The following table presents the density and volume per atom of 10 crystals that contain chromium, as calculated with PBE+U using SIESTA. The mean atomic mass follows from the formula of each compound and is included for reference, not as a calculated result.

| crystal | structure | density (g/cm³) | volume per atom (Å³) | mean atomic mass (u) |
|---|---|---|---|---|
| Mg2CrSO8 | Amm2 | 2.964 | 12.17 | 21.72 |
| NbCrF6 | I4/mmm | 2.991 | 17.97 | 32.36 |
| LiCrF4 | I4_1/amd | 3.252 | 11.48 | 22.49 |
| Mg2CrSeO8 | Amm2 | 3.329 | 12.78 | 25.63 |
| Mg2CrMoO8 | Amm2 | 3.390 | 13.25 | 27.05 |
| Rb3CrF6 | I4/mmm | 3.543 | 19.80 | 42.24 |
| CrF2 | P2_1/c | 3.626 | 13.74 | 30.00 |
| Mg2CrWO8 | Amm2 | 4.286 | 13.32 | 34.37 |
| CrWMo2O12 | P1 | 4.670 | 13.77 | 38.73 |
| CrWO6 | P4mm | 4.892 | 14.08 | 41.48 |

The table shows a tendency for the mean atomic mass to increase along with the density, such that crystals with a higher density mostly have a higher mean atomic mass. A counterexample is provided by Mg2CrSeO8 and NbCrF6. With a density of 3.329 g/cm³, Mg2CrSeO8 exceeds the 2.991 g/cm³ of NbCrF6 in this respect, yet its mean atomic mass is lower: 25.63 u, as opposed to 32.36 u for NbCrF6. NbCrF6 has heavier atoms than Mg2CrSeO8 and is nevertheless less dense. The explanation lies in the volume per atom, which is 17.97 Å³ for NbCrF6 and 12.78 Å³ for Mg2CrSeO8, since density is the ratio of mean atomic mass to volume per atom. The highest density in the table belongs to CrWO6, with 4.892 g/cm³. The lowest density is that of Mg2CrSO8, with 2.964 g/cm³.